### Mean nearest-neighbour distance and maximum zone-centre phonon frequency without LO shift of crystals of three elements

Here we have 16 crystals of three elements, and for each one the mean nearest-neighbour distance and maximum zone-centre phonon frequency without LO shift were calculated with PBEsol, using SIESTA 5.4.2.

<table>
<tr><th>crystal</th><th>structure</th><th>mean nearest-neighbour distance (Å)</th><th>max. phonon at Γ, no LO shift (cm⁻¹)</th></tr>
<tr><td>MgInSb</td><td>half-Heusler</td><td>3.051</td><td>159</td></tr>
<tr><td>Sn2SeS</td><td>R-3m</td><td>2.922</td><td>183</td></tr>
<tr><td>InCuPd2</td><td>I4/mmm</td><td>2.729</td><td>208</td></tr>
<tr><td>GeSnS2</td><td>Cm</td><td>2.735</td><td>232</td></tr>
<tr><td>RbLi2Sb</td><td>Heusler</td><td>3.185</td><td>248</td></tr>
<tr><td>RbLi4La</td><td>P6/mmm</td><td>3.261</td><td>318</td></tr>
<tr><td>Li2InSn</td><td>Heusler</td><td>2.920</td><td>320</td></tr>
<tr><td>Ga2AsP</td><td>P-4m2</td><td>2.403</td><td>347</td></tr>
<tr><td>CoPdSi</td><td>half-Heusler</td><td>2.359</td><td>381</td></tr>
<tr><td>Al2SbP</td><td>P-4m2</td><td>2.485</td><td>389</td></tr>
<tr><td>LuTaS2</td><td>P-6m2</td><td>2.514</td><td>414</td></tr>
<tr><td>HfMoN2</td><td>P-6m2</td><td>2.195</td><td>555</td></tr>
<tr><td>Sc3C2Cl</td><td>P-3m1</td><td>2.334</td><td>619</td></tr>
<tr><td>LaAlO3</td><td>cubic perovskite</td><td>2.047</td><td>693</td></tr>
<tr><td>InCuO2</td><td>P6_3/mmc</td><td>1.919</td><td>704</td></tr>
<tr><td>LuWO4</td><td>Cmmm</td><td>1.994</td><td>797</td></tr>
</table>

RbLi4La comes out with the largest mean nearest-neighbour distance in the table, 3.261 Å, while InCuO2 has the smallest, 1.919 Å. On the whole, the larger the mean nearest-neighbour distance, the lower the maximum zone-centre phonon frequency without LO shift, as a rule rather than without fail. An exception is RbLi4La: its mean nearest-neighbour distance is larger than that of Sn2SeS (3.261 Å against 2.922 Å), yet its maximum zone-centre phonon frequency without LO shift is higher (318 cm⁻¹ against 183 cm⁻¹).